# Films that contain selenium compared by surface energy and mean nearest-neighbour distance

For 18 films that contain selenium, the surface energy and mean nearest-neighbour distance were calculated with Stillinger-Weber using LAMMPS, and the results are collected below.

| crystal | crystal structure | film | surface energy (J/m²) | mean nearest-neighbour distance (Å) |
|---|---|---|---|---|
| Zn4SeS3(11-20) | P3m1 | 9.6 Å | 1.108 | 2.36 |
| Zn5SeS4(100) | Imm2 | 7.7 Å | 1.125 | 2.36 |
| Zn2SeS(010) | Pmc2_1 | 20.5 Å | 0.857 | 2.38 |
| Zn2HgSeS2(100) | Imm2 | 7.9 Å | 0.890 | 2.41 |
| ZnSe(110) | zinc blende | 11.9 Å | 0.950 | 2.45 |
| Zn2CdSe3(010) | Imm2 | 12.5 Å | 0.906 | 2.48 |
| ZnCdSe2(11-20) | R3m | 10.3 Å | 0.828 | 2.49 |
| Zn3CdHg2Se6(010) | Cm | 6.3 Å | 0.701 | 2.50 |
| ZnCdHgSe3(11-20) | P3m1 | 10.5 Å | 0.713 | 2.54 |
| ZnCdTeSe(11-20) | R3m | 15.3 Å | 0.748 | 2.55 |
| CdHgSeS(11-20) | R3m | 8.5 Å | 0.716 | 2.55 |
| Cd2SeS(010) | Pmc2_1 | 21.9 Å | 0.700 | 2.55 |
| Cd4TeSeS2(010) | Cm | 10.7 Å | 0.748 | 2.58 |
| Hg4TeSeS2(010) | Cm | 10.8 Å | 0.522 | 2.58 |
| HgSe(110) | zinc blende | 13.1 Å | 0.532 | 2.63 |
| Cd5HgTe3Se3(010) | Cm | 6.7 Å | 0.652 | 2.67 |
| Cd2HgTe2Se(11-20) | P3m1 | 9.0 Å | 0.552 | 2.71 |
| Cd4HgTe4Se(010) | Imm2 | 11.4 Å | 0.600 | 2.74 |

A larger mean nearest-neighbour distance tends to come with a lower surface energy in this table. It does not hold for Cd4TeSeS2(010) and Zn3CdHg2Se6(010). Here the crystal with the larger mean nearest-neighbour distance, Cd4TeSeS2(010) (2.58 Å against 2.50 Å), is also the one whose surface energy is higher (0.748 J/m² against 0.701 J/m²).